## Mean nearest-neighbour distance, electron affinity and band gap across films that contain tin

Using VASP with r2SCAN, we computed the mean nearest-neighbour distance, electron affinity and band gap of 10 films that contain tin. The table summarizes the results.

```
crystal,crystal structure,film,mean nearest-neighbour distance (Å),electron affinity (eV),band gap (eV)
SnO2(001),P4_2/mnm,6.4 Å,1.984,5.82,1.4
SnSiO4(010),Cmmm,6.4 Å,1.841,5.54,2.3
HfSnO4(010),Pnc2,7.3 Å,1.993,5.06,2.9
SnS2(110),I-42d,9.7 Å,2.352,4.80,2.0
HfSnS4(110),Imma,5.1 Å,2.390,4.68,1.6
ZnSnAs2(110),I-42d,4.1 Å,2.467,4.20,1.1
SnTe(001),rock salt,9.4 Å,3.071,3.84,0.4
YAuSn(110),half-Heusler,4.7 Å,2.793,3.46,0.4
Sr2TiSnO6(100),I4/m,11.2 Å,2.052,3.37,3.2
Mg3SnPb2Se6(010),C2/m,12.4 Å,2.677,3.26,1.2
```

With almost equal mean nearest-neighbour distances, 1.984 Å for SnO2(001) and 1.993 Å for HfSnO4(010), the two still differ clearly in band gap: 1.4 eV against 2.9 eV. Broadly, a larger mean nearest-neighbour distance goes with a smaller band gap in this set. Despite a mean nearest-neighbour distance of 2.352 Å, larger than the 1.984 Å of SnO2(001), SnS2(110) has a band gap of 2.0 eV, which is larger than the 1.4 eV of SnO2(001). The 4 crystals that contain oxygen have a mean band gap of 2.5 eV, the others 1.1 eV.